Band gap and electron affinity of films with (100) faces

The table lists band gap and electron affinity for 9 films with (100) faces. All values were calculated with PBEsol in VASP 6.6.1. The geometries used here were relaxed with LDA first.

```
crystal         crystal structure                     film  band gap (eV)  electron affinity (eV)
Si3Ge(100)                   C2/m          6.3 Å, H-capped            1.3                    3.54
Zr2Hf3O10(100)                  –   9 Å, Zr at the surface            3.0                    1.96
SiGeO4(100)                Pmn2_1                    4.1 Å            0.5                    6.68
Ga2InAs3(100)                Imm2                    8.1 Å            0.9                    3.98
Hf3Sn2O10(100)                  –   9 Å, Sn at the surface            0.5                    4.89
Hf3Ti2O10(100)                  –   9 Å, Ti at the surface            1.5                    4.28
ScIn3Te4(100)               I-42m                    8.3 Å            0.6                    4.45
HfO2(100)                       –   9 Å, Hf at the surface            3.3                    1.76
GeTe(100)                       –  12 Å, Ge at the surface            0.4                    3.80
```

For the electron affinity, HfO2(100) marks the low end of the table and SiGeO4(100) the high end. As a tendency, a larger electron affinity goes with a smaller band gap. The tendency does not hold for ScIn3Te4(100) and GeTe(100). ScIn3Te4(100) has a larger electron affinity (4.45 eV vs. 3.80 eV). Its band gap is nonetheless larger (0.6 eV vs. 0.4 eV). Averaged over the 4 crystals that contain hafnium, the electron affinity is 3.22 eV. The remaining crystals give 4.49 eV.